Formation energy, minimum optical phonon frequency and maximum zone-centre phonon frequency without LO shift computed for a set of crystals of space group P3m1

What follows are 15 crystals of space group P3m1 with their formation energy, minimum optical phonon frequency and maximum zone-centre phonon frequency without LO shift. Every value comes from our own PBE calculations in Quantum ESPRESSO.

| crystal | formation energy (eV/atom) | min. optical phonon at Γ (cm⁻¹) | max. phonon at Γ, no LO shift (cm⁻¹) |
|---|---|---|---|
| LaYO3 | -3.4213 | 112 | 480 |
| Mg3Te2Se | -0.9817 | 35 | 293 |
| GaAgO2 | -0.9155 | 27 | 701 |
| Ti3Pt3SiGe2 | -0.8927 | 69 | 309 |
| YAlGaN3 | -0.7884 | 62 | 643 |
| MgCd2Te3 | -0.5915 | 27 | 247 |
| Ga2CO | -0.4525 | 114 | 637 |
| AlInP2 | -0.4063 | 76 | 402 |
| CdHgS2 | -0.3841 | 32 | 274 |
| Pb2TeSe | -0.3794 | 30 | 114 |
| GaInAs2 | -0.2546 | 45 | 233 |
| SiGe | 0.0233 | 57 | 475 |
| SiSnC2 | 0.4293 | 83 | 827 |
| HgSnPN | 0.4835 | 40 | 550 |
| SiPbC2 | 0.8693 | 138 | 778 |

The highest formation energy belongs to SiPbC2, with 0.8693 eV/atom, and the lowest formation energy to LaYO3, with -3.4213 eV/atom. Do not look for a trend between the formation energy and the minimum optical phonon frequency here, because the table does not show one. Split the table in two: the 3 crystals that contain oxygen average -1.5964 eV/atom in formation energy, and the rest average -0.2394 eV/atom.